Results for crystals that contain platinum: density of states near the Fermi level and Fermi velocity

Here we look at 12 crystals that contain platinum. For each one the table gives density of states near the Fermi level and Fermi velocity, calculated with LDA using FLEUR. The crystal structures were relaxed beforehand with r2SCAN, a different method from the one used for these values.

| crystal | structure | DOS within 0.2 eV of the Fermi level (states/eV per atom) | mean Fermi velocity (×10⁵ m/s) |
|---|---|---|---|
| PtRh3 | Cu3Au type | 1.58 | 4.108 |
| HgPtTeSe | P4/mmm | 0.52 | 8.806 |
| Au3Pt | P-6m2 | 0.38 | 8.887 |
| Pd3Pt | Cu3Au type | 1.99 | 2.753 |
| NiPtRu2 | Pmmm | 1.46 | 2.893 |
| CdPtTeSe | P4/mmm | 0.41 | 8.771 |
| LiLu2Pt | Heusler | 0.72 | 3.130 |
| LiZn2Pt | Heusler | 0.30 | 10.018 |
| LiY2Pt | Heusler | 0.80 | 3.077 |
| ZnPtTeSe | P4/mmm | 0.35 | 9.437 |
| TiPt3 | Cu3Au type | 0.44 | 2.509 |
| Au3Pt | Cu3Au type | 0.51 | 6.503 |

Compare the columns for Fermi velocity and density of states near the Fermi level. Where the Fermi velocity is higher, the density of states near the Fermi level is mostly lower. Not every pair fits. Compare PtRh3 (Fermi velocity 4.108 ×10⁵ m/s, density of states near the Fermi level 1.58 states/eV per atom) with TiPt3 (Fermi velocity 2.509 ×10⁵ m/s, density of states near the Fermi level 0.44 states/eV per atom). The Fermi velocity is higher for PtRh3, and yet the density of states near the Fermi level is higher.

We should keep one limit in mind. These calculations cannot tell us whether every crystal here can actually be made, and some exist only on paper.